## Crystals of space group P6_3/mmc that contain cobalt, mean nearest-neighbour distance and density

Calculated with SevenNet-0 in SevenNet, the mean nearest-neighbour distance and density of 12 crystals of space group P6_3/mmc that contain cobalt are listed here. The mean atomic masses are fixed by the formulas and were not calculated.

```
crystal   mean nearest-neighbour distance (Å)  mean atomic mass (u)  density (g/cm³)
CoSi                                     2.18                 43.51              5.0
Al5Co2                                   2.39                 36.11              4.3
MnCoGe                                   2.43                 62.17              8.3
Co3Ru                                    2.51                 69.47             10.0
Co2Si                                    2.31                 48.65              7.6
CoPd3                                    2.70                 94.55             10.8
Co                                       2.48                 58.93              9.0
NbCo2                                    2.51                 70.26              9.1
In3Co                                    2.66                100.85              6.9
Ti2GaCo3                                 2.48                 57.04              7.3
Co3Mo                                    2.49                 68.19              9.8
NbCo3                                    2.48                 67.43              9.3
```

Broadly, mean atomic mass rises with mean nearest-neighbour distance. The tendency fails for Ti2GaCo3 and MnCoGe: mean nearest-neighbour distance 2.48 Å against 2.43 Å, mean atomic mass 57.04 u against 62.17 u. The crystal with the larger mean nearest-neighbour distance, Ti2GaCo3, has the lower mean atomic mass. The mean nearest-neighbour distance is largest for CoPd3 and smallest for CoSi.